## Films that contain gallium compared by work function, mean nearest-neighbour distance and density of states near the Fermi level

Calculated values of work function, mean nearest-neighbour distance and density of states near the Fermi level for 10 films that contain gallium follow. All runs used LDA in VASP 6.6.1.

```
crystal            crystal structure                     film  work function (eV)  mean nearest-neighbour distance (Å)  DOS within 0.2 eV of the Fermi level (states/eV per atom)
Hf10Ga2Si3(101)                    –  10 Å, Ga at the surface               3.928                               2.6825                                                        0.8
GaIn2Ni2(0001)                     –  10 Å, Ga at the surface               4.866                               2.4927                                                        0.4
Zn3Al8Ga4Pt3(100)                  –   9 Å, Ga at the surface               4.402                               2.5072                                                        0.4
Mn5Ga3Sn2(110)                     –   9 Å, Sn at the surface               4.384                               2.5423                                                        0.6
MnGa(110)                          –   9 Å, Ga at the surface               4.666                               2.5298                                                        0.7
Mn3Ga(0001)                 P6_3/mmc                    8.1 Å               5.097                               2.3539                                                        1.3
GaInSbAs(11-20)                  R3m                    6.4 Å               4.981                               2.5488                                                        0.1
Ti2Al3Ga(001)                      –  12 Å, Ga at the surface               4.433                               2.6878                                                        0.5
Al2GaAsN2(100)                 I-4m2                    5.1 Å               4.206                               1.9593                                                        0.2
Nb2GaN3(11-20)                     –   9 Å, Ga at the surface               4.911                               2.0911                                                        0.3
```

Mn3Ga(0001) has the largest work function in the table (5.097 eV), and Hf10Ga2Si3(101) has the smallest (3.928 eV). No clear trend links work function and mean nearest-neighbour distance across these crystals. The work function averages 4.347 eV over the 3 crystals that contain aluminium and 4.690 eV over all others.